**Computed Young's modulus, volume per atom and elastic constant C11 for crystals that contain tin**

We calculated the Young's modulus, volume per atom and elastic constant C11 of 9 crystals that contain tin. The method was SevenNet-l3i5+D3(BJ). The calculations ran in SevenNet 0.13.0. Note the difference between the columns. The mean atomic mass follows from the formula, not from the calculations.

```
crystal              Young's modulus (GPa)  volume per atom (Å³)  mean atomic mass (u)  C11 (GPa)
SnSeS (P3m1)                          42.9                24.466                 76.58       96.7
HfSn3Se6S2 (P3m1)                     44.3                24.883                 89.38       98.1
MgSnO2 (I4mm)                         57.4                16.778                 43.75      107.7
Sn4SeS7 (P3m1)                        44.9                23.367                 64.85      108.7
ZrHfSn2Se2S6 (P3m1)                   46.9                22.946                 71.45      110.7
Pt2SnS6 (P-31m)                       52.9                19.715                 77.91      127.2
CdSnO3 (R32)                         120.0                13.267                 55.82      224.5
Cu2GeSnO6 (R3)                       131.2                10.466                 41.44      288.6
Zn2GeSnO6 (R3)                       216.0                10.649                 41.81      329.3
```

No crystal in the table has a Young's modulus above that of Zn2GeSnO6, which is 216.0 GPa. No crystal has one below that of SnSeS, which is 42.9 GPa. Compare the volume per atom with the Young's modulus. Where the volume per atom is larger, the Young's modulus tends to be lower. Not every pair follows the trend. For HfSn3Se6S2, the volume per atom is 24.883 Å³ and the Young's modulus is 44.3 GPa. For SnSeS, they are 24.466 Å³ and 42.9 GPa. So HfSn3Se6S2 has the larger volume per atom but the higher Young's modulus. Averaged over the 5 crystals that contain sulfur, the Young's modulus is 46.4 GPa. Averaged over the others, it is 131.2 GPa.